Crystals that contain oxygen: degree of spin polarisation near the Fermi level and mean nearest-neighbour distance

The table below lists degree of spin polarisation near the Fermi level and mean nearest-neighbour distance for 10 crystals that contain oxygen, all calculated with PBEsol in Quantum ESPRESSO.

```
crystal     structure  degree of spin polarisation (%)  mean nearest-neighbour distance (Å)
CrP2O6          P-31m                           100.00                                 1.76
FeO          P4_2/mmc                            72.72                                 1.89
V2IrRuO6           R3                            99.98                                 1.95
Li2CrO2         P-3m1                            92.33                                 1.98
MnSbO3       P6_3/mmc                            81.12                                 1.99
ScTiO3            R3c                            17.61                                 2.00
SrCaMn2O5        Pmmm                            39.25                                 2.03
La2AlRuO6       Fm-3m                            30.69                                 2.04
La2TiGaO6      P4/mmm                            39.10                                 2.10
SrCaScReO6      F-43m                            22.27                                 2.11
```

- Roughly speaking, mean nearest-neighbour distance runs against degree of spin polarisation near the Fermi level: a higher degree of spin polarisation near the Fermi level mostly goes with a smaller mean nearest-neighbour distance.
- Compare La2TiGaO6 with ScTiO3: degree of spin polarisation near the Fermi level is 39.10 % and 17.61 %, mean nearest-neighbour distance is 2.10 Å and 2.00 Å. So La2TiGaO6 has the higher degree of spin polarisation near the Fermi level but the larger mean nearest-neighbour distance.
- The degree of spin polarisation near the Fermi level of CrP2O6 is highest in the table at 100.00 %, while that of ScTiO3 is lowest at 17.61 %.